### A comparison of outward shift of the neighbours and defect formation energy for point defects in crystals that contain titanium

For this report, the outward shift of the neighbours and defect formation energy of 12 point defects in crystals that contain titanium were calculated with MACE-MPA-0 using MACE, and the results are collected in the following table.

| crystal | crystal structure | defect | mean outward shift of neighbours (Å) | defect formation energy (eV) |
|---|---|---|---|---|
| ZrTiSi4 | F222 | Zr vacancy, cell of 35 atoms | −0.1 | 3.2 |
| TiNbPb2O6 | P4/mmm | Ti-on-Pb antisite, cell of 30 atoms | 0.0 | −1.6 |
| Na2TiCuS4 | P-6m2 | Cu-on-S antisite (next to 3 Cu), cell of 32 atoms | 0.4 | 2.3 |
| TiB | Pnma | Ti vacancy, cell of 31 atoms | 0.0 | 4.2 |
| TiP | P6_3/mmc | P vacancy (site 2 of 2), cell of 31 atoms | 0.0 | 2.8 |
| TiAs | P6_3/mmc | As vacancy (site 2 of 2), cell of 31 atoms | 0.1 | 1.5 |
| HfTi3Ni4Si4 | P-43m | Ti vacancy, cell of 23 atoms | 0.0 | 3.3 |
| ZrHf2TiO8 | Pm | O vacancy (next to 1 Ti), cell of 23 atoms | 0.2 | 5.5 |
| TiNbAl2Ru4 | R-3m | Ru-on-Ti antisite, cell of 32 atoms | 0.0 | 2.7 |
| Ti2CN | Amm2 | N vacancy (site 3 of 3), cell of 23 atoms | 0.1 | 3.1 |
| Sr2TiTaO6 | P4/mmm | O vacancy (next to 2 Ti), cell of 29 atoms | 0.0 | 6.4 |
| Ti3CN2 | P2_1/m | C vacancy, cell of 23 atoms | 0.1 | 1.3 |

The defect formation energy ranges from −1.6 eV for the Ti-on-Pb antisite in TiNbPb2O6, which has the lowest defect formation energy, up to 6.4 eV for the O vacancy in Sr2TiTaO6, which has the highest defect formation energy. In this table, the defect formation energy and the outward shift of the neighbours do not seem to be related in any clear way. Here the defects are neutral, with energies calculated for the exchange of atoms with the pure elements.